### Crystals that contain indium, calculated maximum zone-centre phonon frequency without LO shift, density and minimum optical phonon frequency

For 11 crystals that contain indium, maximum zone-centre phonon frequency without LO shift, density and minimum optical phonon frequency were calculated with PET-MAD-S 1.6 using UPET. The results are tabulated below.

```
crystal             max. phonon at Γ, no LO shift (cm⁻¹)  density (g/cm³)  min. optical phonon at Γ (cm⁻¹)
AlIn2Sb2P (C2/m)                                   453.6             5.67                          -202.60
GaInS2 (I222)                                      360.0             4.42                           -54.21
GaIn3P4 (I-43m)                                    315.3             5.67                            21.83
LiIn2TlC2 (P-6m2)                                 1453.5             6.98                            23.49
SrIn3 (Cu3Au type)                                 142.8             6.44                            47.54
Ga2InSb3As2P4 (P1)                                 362.0             4.99                            55.30
Al2Ga3InP6 (Cm)                                    444.7             3.68                            61.58
In2S3 (R-3c)                                       344.6             4.86                            63.43
AlGa4InN6 (P3m1)                                   773.4             5.88                            64.18
Sc3Al2InN6 (P3m1)                                  780.3             4.06                            68.49
MgZrInRu (P4mm)                                    288.2             7.18                           104.67
```

- The highest density is found for MgZrInRu and the lowest density for Al2Ga3InP6, at 7.18 g/cm³ and 3.68 g/cm³.
- The density varies without clear regard to the maximum zone-centre phonon frequency without LO shift.
- For AlGa4InN6 and Sc3Al2InN6, the maximum zone-centre phonon frequency without LO shift is nearly equal (773.4 cm⁻¹, 780.3 cm⁻¹), whereas the density is clearly not (5.88 g/cm³, 4.06 g/cm³).

Where the table gives a negative phonon frequency, the frequency is imaginary and the structure is not stable in this form. These results say nothing about whether each crystal can be made, and some of them exist only as calculated structures.